### A table of longitudinal speed of sound, maximum zone-centre phonon frequency without LO shift and bulk modulus for crystals of space group C2/m

We calculated the longitudinal speed of sound, maximum zone-centre phonon frequency without LO shift and bulk modulus of 10 crystals of space group C2/m with MACE-MPA-0, using MACE, and collected the results in the table.

| crystal | longitudinal speed of sound (km/s) | max. phonon at Γ, no LO shift (cm⁻¹) | bulk modulus (GPa) |
|---|---|---|---|
| AgAu3Pd4 | 3.730 | 173 | 138.9 |
| Sr2LaTaAs4 | 4.121 | 176 | 59.0 |
| FeNi2Pt | 5.008 | 230 | 199.4 |
| Fe3Ni2Pt | 5.082 | 235 | 180.1 |
| NiRuMo | 5.449 | 199 | 226.6 |
| Fe4Ni3 | 5.566 | 273 | 186.0 |
| Nb2Co7 | 6.209 | 355 | 235.9 |
| CoRu | 6.286 | 222 | 254.5 |
| Ta2VMoC4 | 7.335 | 652 | 343.5 |
| Ti5CN4 | 9.862 | 632 | 265.0 |

As a rule, the higher the bulk modulus, the higher the longitudinal speed of sound, though not without exceptions. Not every pair follows this. For AgAu3Pd4 and Sr2LaTaAs4 the bulk modulus is 138.9 GPa and 59.0 GPa, and the longitudinal speed of sound is 3.730 km/s and 4.121 km/s, so AgAu3Pd4 has the higher bulk modulus but the lower longitudinal speed of sound. Among these crystals, Sr2LaTaAs4 has the lowest bulk modulus (59.0 GPa) and Ta2VMoC4 the highest (343.5 GPa).